## Films that contain silver: mean nearest-neighbour distance and surface energy

This table contains calculated values of mean nearest-neighbour distance and surface energy for 11 films that contain silver. The calculations used PET-MAD-S 1.6 and were carried out in UPET 0.3.1.

| crystal | crystal structure | film | mean nearest-neighbour distance (Å) | surface energy (J/m²) |
|---|---|---|---|---|
| Ti4Al5Ag(110) | P4/mmm | 6.0 Å | 2.77 | 1.73 |
| AlAg(11-20) | R-3m | 8.7 Å | 2.73 | 1.06 |
| AlAg8(001) | I4/mmm | 8.1 Å | 2.80 | 1.06 |
| Al5Ag(100) | C2/m | 21.2 Å | 2.81 | 1.02 |
| CuAg2Sn(100) | Pmn2_1 | 9.2 Å | 2.75 | 0.79 |
| InAgAu3(11-20) | P3m1 | 4.6 Å | 2.78 | 0.76 |
| LiAg(110) | CsCl type | 6.7 Å | 2.66 | 0.66 |
| CuAgSn(001) | I4/mmm | 6.4 Å | 2.68 | 0.49 |
| AgF(001) | rock salt | 4.9 Å | 2.45 | 0.37 |
| Ag2GeS3(010) | Cmc2_1 | 10.4 Å | 2.29 | 0.27 |
| AgBr(11-20) | wurtzite | 17.4 Å | 2.65 | 0.09 |

Surface energy ranges from 0.09 J/m² for AgBr(11-20) to 1.73 J/m² for Ti4Al5Ag(110). On the whole, mean nearest-neighbour distance follows surface energy. Entries with a higher surface energy mostly show a larger mean nearest-neighbour distance. Ti4Al5Ag(110) and Al5Ag(100) deviate from this tendency. Ti4Al5Ag(110) has the higher surface energy of the two (1.73 J/m² against 1.02 J/m²), yet its mean nearest-neighbour distance is smaller than that of Al5Ag(100) (2.77 Å against 2.81 Å).